**Change in volume per atom and distance to the site's neighbours computed for point defects in crystals that contain tellurium**

Listed below are 11 point defects in crystals that contain tellurium together with their change in volume per atom and distance to the site's neighbours. All values were obtained from rev-vdW-DF2 calculations performed in CP2K.

| crystal | crystal structure | defect | change in volume (%) | mean distance to neighbours (Å) |
|---|---|---|---|---|
| ZrTiPt2Te8 | P2/m | 12.5% Bi | 0.8 | 2.8164 |
| PtTeSe | C2/m | 25% In | 3.2 | 2.7761 |
| MoTe2 | P6_3/mmc | 25% Sb | −3.1 | 2.8359 |
| PdPtTe2 | R3m | 12.5% As | −2.0 | 2.4740 |
| GaAgTe2 | I-42d | 12.5% Hg | 1.0 | 2.8540 |
| Pb3TeSeS | P3m1 | Bi-doped, cell of 24 atoms | −0.4 | 3.2372 |
| TiWTe4 | P-6m2 | 25% Bi | 0.3 | 3.0883 |
| SnSb2Te4 | R-3m | 25% P | −10.0 | 2.7598 |
| WSnTe4 | P-6m2 | 6.25% Sb | −0.5 | 2.7828 |
| Cs2Te3 | Cmc2_1 | 8.33% Ba | −2.4 | 3.6837 |
| PdTe2 | Pa-3 | Cl-doped, cell of 24 atoms | −0.8 | 2.8708 |

The values of the change in volume per atom and of the distance to the site's neighbours appear unrelated across these crystals. Within the table, the distance to the site's neighbours is largest for Cs2Te3 with 8.33% Ba, at 3.6837 Å, and smallest for PdPtTe2 with 12.5% As, at 2.4740 Å. Separating the 3 crystals that contain platinum from the others gives mean values of the distance to the site's neighbours of 2.6888 Å and 3.0141 Å, respectively.